Below are 9 films that contain caesium. For each one the electron affinity and ionisation energy were calculated with r2SCAN, using VASP. Structure relaxation was done earlier, with PBEsol.

| crystal | crystal structure | film | electron affinity (eV) | ionisation energy (eV) |
|---|---|---|---|---|
| CsRbPt3S4(110) | Fmm2 | 5.5 Å | 3.01 | 3.440 |
| CsPbBr3(010) | Pnma | 9.1 Å | 2.52 | 6.149 |
| CsI(001) | rock salt | 3.8 Å | 0.96 | 5.569 |
| CsHF2(100) | I4/mcm | 12.2 Å | 0.72 | 7.964 |
| Cs2GeI6(111) | Fm-3m | 6.5 Å | 5.64 | 5.748 |
| Cs2SnBrCl5(100) | I4mm | 14.8 Å | 4.53 | 7.338 |
| Cs2PtC2(11-20) | P-3m1 | 11.2 Å | 0.72 | 1.894 |
| Cs2TiPCl(11-20) | P-6m2 | 6.4 Å | 2.44 | 2.939 |
| Cs2RbKS6(010) | Cm | 15.3 Å | 2.89 | 4.633 |

In this table, knowing the ionisation energy does not tell us much about the electron affinity.